Covered here: 10 crystals that contain niobium, each with its mean nearest-neighbour distance and formation energy as calculated by PET-OMat-S in UPET 0.3.1.

```
crystal,mean nearest-neighbour distance (Å),formation energy (eV/atom)
TaNb2W5 (I4/mmm),2.80,-0.050
Nb4W3 (R-3m),2.75,0.333
NbAlW (P-6m2),2.70,0.160
NbWSi4 (C2/m),2.65,-0.393
HfNb2WSi4 (Pm),2.53,-0.476
Zr2NbMoC4 (R3m),2.27,-0.585
HfNbN2 (Pmmn),2.24,-1.430
Nb4CN2 (I-4m2),2.19,-0.819
ZrNb3Mo2C3 (P3m1),2.18,-0.396
Ti2Nb3MoN6 (Cm),2.12,-1.116
```

Nb4W3 has the highest formation energy in the table, at 0.333 eV/atom, and HfNbN2 the lowest, at −1.430 eV/atom. Formation energy and mean nearest-neighbour distance tend to rise together here: where the formation energy is higher, the mean nearest-neighbour distance is usually larger too. For ZrNb3Mo2C3 (formation energy −0.396 eV/atom, mean nearest-neighbour distance 2.18 Å) and Zr2NbMoC4 (formation energy −0.585 eV/atom, mean nearest-neighbour distance 2.27 Å), the tendency fails: the higher formation energy belongs to ZrNb3Mo2C3, yet its mean nearest-neighbour distance is smaller.